### Calculated mean nearest-neighbour distance, density of states near the Fermi level and work function of films that contain palladium

Here 7 films that contain palladium are set side by side by their mean nearest-neighbour distance, density of states near the Fermi level and work function. Every value was computed with rev-vdW-DF2 using CP2K.

| crystal | crystal structure | film | mean nearest-neighbour distance (Å) | DOS within 0.2 eV of the Fermi level (states/eV per atom) | work function (eV) |
|---|---|---|---|---|---|
| PdTeSe(11-20) | P3m1 | 5.9 Å | 2.563 | 0.3 | 5.19 |
| PdPtSi2(100) | Pmn2_1 | 7.1 Å | 2.402 | 0.4 | 4.98 |
| PdSn(001) | Pnma | 12.6 Å | 2.715 | 0.5 | 4.35 |
| PdTe(10-10) | NiAs type | 14.4 Å | 2.805 | 0.5 | 4.95 |
| HfPdBi(110) | I4mm | 11.9 Å | 2.826 | 0.7 | 4.14 |
| BaPdAs(11-20) | P-6m2 | 6.5 Å | 2.778 | 1.1 | 3.28 |
| Ti5Ni3Pd2(010) | – | 10 Å, Pd at the surface | 2.487 | 1.3 | 4.77 |

Broadly speaking, a higher density of states near the Fermi level goes hand in hand with a smaller work function in this table. The comparison between Ti5Ni3Pd2(010) and HfPdBi(110) breaks the pattern. The density of states near the Fermi level is 1.3 states/eV per atom for Ti5Ni3Pd2(010) and 0.7 states/eV per atom for HfPdBi(110), but the work function of Ti5Ni3Pd2(010), 4.77 eV, is larger than the 4.14 eV found for HfPdBi(110). BaPdAs(11-20) has the smallest work function in the table (3.28 eV), and PdTeSe(11-20) the largest (5.19 eV).